For each of 7 point defects in crystals that contain cadmium, the maximum gap near the Fermi level and maximum atomic spin moment were calculated using PW91 as implemented in SIESTA, and the results are collected in the following table. The crystal structures had previously been relaxed with PBE.

```
crystal      crystal structure                                      defect  max. gap near the Fermi level (eV)  max. spin moment of an atom (μB)
Ti2CdNiO6                   R3                  Bi-doped, cell of 40 atoms                                1.09                              1.46
MgZn4CdO6                   Cm  Zn vacancy (site 3 of 4), cell of 35 atoms                                1.05                              0.36
ScInCdO4                   R3m                In vacancy, cell of 27 atoms                                1.31                              0.52
In2CdO4                 spinel                Cd vacancy, cell of 27 atoms                                0.74                              0.47
CdMoSnO6                  P312            H interstitial, cell of 28 atoms                                1.74                              0.29
CdCu2GeS4               Pmn2_1                  Cl-doped, cell of 32 atoms                                0.39                              0.25
MgZnCd2S2O2               Amm2                Cd vacancy, cell of 31 atoms                                1.42                              0.36
```

Bi-doped Ti2CdNiO6 shows the largest maximum atomic spin moment of all entries, 1.46 μB. At the other end of the range lies Cl-doped CdCu2GeS4, with 0.25 μB. For the crystals considered here, knowing the maximum atomic spin moment gives little indication of the maximum gap near the Fermi level.